# Density, volume per atom and band gap for a set of crystals that contain selenium

For 9 crystals that contain selenium, the density, volume per atom and band gap were calculated with PBE+D3 using SIESTA 5.4.2. The results are collected in the following table.

```
crystal	density (g/cm³)	volume per atom (Å³)	band gap (eV)
Be2SeS (P-4m2)	3.52	15.225	2.6
BeSe (zinc blende)	4.27	17.094	3.1
MgSe (rock salt)	4.14	20.729	1.9
Mg8TeSeS6 (Pm)	2.51	24.521	2.1
MgZnCd2Se4 (P222_1)	4.90	26.729	1.3
Hg2SeS (R3m)	7.66	27.754	0.0
Zn3PbTe2Se2 (Cm)	5.82	29.135	0.9
SrSe (rock salt)	4.52	30.616	2.5
SbSeI (Pnma)	5.56	32.607	1.3
```

There is a general tendency for the volume per atom to be larger in crystals whose density is higher. Comparing BeSe with Mg8TeSeS6 gives a counterexample. The density is higher for BeSe (4.27 g/cm³ against 2.51 g/cm³), while the volume per atom is smaller (17.094 Å³ against 24.521 Å³). Dividing the mean atomic mass, in u, by the volume per atom, in Å³, gives the density once the result is multiplied by 1.6605 to obtain g/cm³.